Crystals of two elements: mean nearest-neighbour distance, minimum optical phonon frequency and maximum zone-centre phonon frequency without LO shift

The data set covers 10 crystals of two elements. For each of them the table gives the mean nearest-neighbour distance, minimum optical phonon frequency and maximum zone-centre phonon frequency without LO shift, calculated with PET-OMat-S in UPET.

\begin{tabular}{lrrr}
\hline
crystal & mean nearest-neighbour distance (Å) & min. optical phonon at Γ (cm⁻¹) & max. phonon at Γ, no LO shift (cm⁻¹) \\
\hline
Zr2C (R-3m) & 2.300 & 168.6 & 549.7 \\
Al3Ru2 (P-3m1) & 2.515 & 150.2 & 358.0 \\
Co6Pd (C2/m) & 2.453 & 117.9 & 239.7 \\
In2Ag (antifluorite) & 2.910 & 99.6 & 114.6 \\
Ti3Mo4 (C2/m) & 2.658 & 82.1 & 252.3 \\
InAu3 (Fm-3m) & 2.907 & 73.5 & 115.9 \\
Ge3Sn (P-4m2) & 2.569 & 55.8 & 247.9 \\
CaSi6 (Cmcm) & 2.489 & 49.2 & 442.4 \\
Zn3Ge2 (P4/mbm) & 2.668 & -44.9 & 179.6 \\
Cr2P (I4\_1/amd) & 2.324 & -213.7 & 349.3 \\
\hline
\end{tabular}

Of all the crystals here, Zr2C has the highest minimum optical phonon frequency (168.6 cm⁻¹) and Cr2P the lowest minimum optical phonon frequency (-213.7 cm⁻¹). I could not find a clear link between the minimum optical phonon frequency and the maximum zone-centre phonon frequency without LO shift in these data.

A note on the phonon frequencies: negative entries stand for imaginary frequencies, and any such entry means that the structure is unstable in this form.